Calculated maximum zone-centre phonon frequency without LO shift and volume per atom are given below for 11 crystals of space group Imm2. All values were obtained with SevenNet-0 using SevenNet.

```json
[
  {"crystal": "ScTa2AlO8", "max. phonon at Γ, no LO shift (cm⁻¹)": 812, "volume per atom (Å³)": 11.4},
  {"crystal": "HfSiGePbO8", "max. phonon at Γ, no LO shift (cm⁻¹)": 785, "volume per atom (Å³)": 11.1},
  {"crystal": "LaYAl2O6", "max. phonon at Γ, no LO shift (cm⁻¹)": 725, "volume per atom (Å³)": 10.8},
  {"crystal": "ScGaCu2O4", "max. phonon at Γ, no LO shift (cm⁻¹)": 715, "volume per atom (Å³)": 12.3},
  {"crystal": "SrHfTi2O6", "max. phonon at Γ, no LO shift (cm⁻¹)": 575, "volume per atom (Å³)": 12.0},
  {"crystal": "Si4Ge5Sn", "max. phonon at Γ, no LO shift (cm⁻¹)": 382, "volume per atom (Å³)": 23.2},
  {"crystal": "Nb2AsP", "max. phonon at Γ, no LO shift (cm⁻¹)": 310, "volume per atom (Å³)": 17.2},
  {"crystal": "VMo3Si4Ge4", "max. phonon at Γ, no LO shift (cm⁻¹)": 295, "volume per atom (Å³)": 14.3},
  {"crystal": "AlGaAuSb3", "max. phonon at Γ, no LO shift (cm⁻¹)": 292, "volume per atom (Å³)": 30.5},
  {"crystal": "GaIn2As3", "max. phonon at Γ, no LO shift (cm⁻¹)": 213, "volume per atom (Å³)": 27.6},
  {"crystal": "GaIn2SbAs2", "max. phonon at Γ, no LO shift (cm⁻¹)": 197, "volume per atom (Å³)": 29.7}
]
```

Where the maximum zone-centre phonon frequency without LO shift is higher, the volume per atom is usually smaller, although the relation is not strict. ScTa2AlO8 and LaYAl2O6 run against this trend. The maximum zone-centre phonon frequency without LO shift of ScTa2AlO8 is higher (812 cm⁻¹ versus 725 cm⁻¹), while its volume per atom is larger (11.4 Å³ versus 10.8 Å³). The highest maximum zone-centre phonon frequency without LO shift here belongs to ScTa2AlO8 (812 cm⁻¹), and the lowest to GaIn2SbAs2 (197 cm⁻¹). The 5 crystals that contain oxygen have a mean maximum zone-centre phonon frequency without LO shift of 722 cm⁻¹. For the remainder the mean is 282 cm⁻¹.